## Computed maximum atomic spin moment, density of states near the Fermi level and Fermi velocity for crystals of three elements

For 9 crystals of three elements, the maximum atomic spin moment, density of states near the Fermi level and Fermi velocity were computed with PW91 in GPAW, and the results appear in the table. The calculations started from structures that had already been relaxed with PBEsol. Unlike the other columns, the mean atomic mass required no calculation beyond the formula.

| crystal | structure | max. spin moment of an atom (μB) | mean atomic mass (u) | DOS within 0.2 eV of the Fermi level (states/eV per atom) | mean Fermi velocity (×10⁵ m/s) |
|---|---|---|---|---|---|
| LiVTe2 | R-3m | 2.0 | 78.3 | 0.9 | 1.157 |
| NaTiO2 | R-3m | 0.4 | 25.7 | 0.6 | 1.947 |
| Zn2CrFe | P4/mmm | 2.7 | 59.7 | 0.7 | 2.529 |
| TaFe2W | Heusler | 1.4 | 119.1 | 0.9 | 3.091 |
| ZrRuN2 | P4/mmm | 0.4 | 55.1 | 0.7 | 3.252 |
| TiTaFe2 | Heusler | 0.6 | 85.1 | 0.8 | 3.515 |
| AlCoCu2 | P4mm | 0.2 | 53.3 | 0.5 | 3.751 |
| NbZn2Fe | P4/mmm | 2.4 | 69.9 | 0.5 | 4.211 |
| ZrCrN2 | P4/mmm | 2.6 | 42.8 | 0.3 | 5.836 |

Among these crystals, Zn2CrFe had the largest maximum atomic spin moment, at 2.7 μB, and AlCoCu2 the smallest, at 0.2 μB. In this table, the mean atomic mass and the maximum atomic spin moment showed no clear relation to each other.